For 11 crystals of space group Cmmm, the densities of states near the Fermi level were calculated with LDA (VWN). The calculations were done in FLEUR MaX-R8.1. The table shows the results. The structures used here come from an earlier relaxation with PBE. The mean atomic mass follows from the formula alone. No calculation was needed for it.

| crystal | mean atomic mass (u) | DOS within 0.2 eV of the Fermi level (states/eV per atom) |
|---|---|---|
| TiTaSi2 | 71.25 | 0.56 |
| TaNb3P4 | 72.95 | 0.74 |
| Ta4CN3 | 97.23 | 0.35 |
| V4CN3 | 32.23 | 0.77 |
| TaNb3N4 | 64.46 | 0.47 |
| NbWO4 | 56.79 | 0.49 |
| GaFe2B2 | 40.61 | 0.54 |
| HfTiSi2 | 70.63 | 0.54 |
| Nb4CN3 | 53.21 | 0.42 |
| Cr2AlB2 | 30.52 | 0.50 |
| CoNiCu2 | 61.18 | 1.28 |

The highest density of states near the Fermi level in the table belongs to CoNiCu2 (1.28 states/eV per atom). The lowest density of states near the Fermi level belongs to Ta4CN3 (0.35 states/eV per atom). I could not find a clear trend between the density of states near the Fermi level and the mean atomic mass in this table.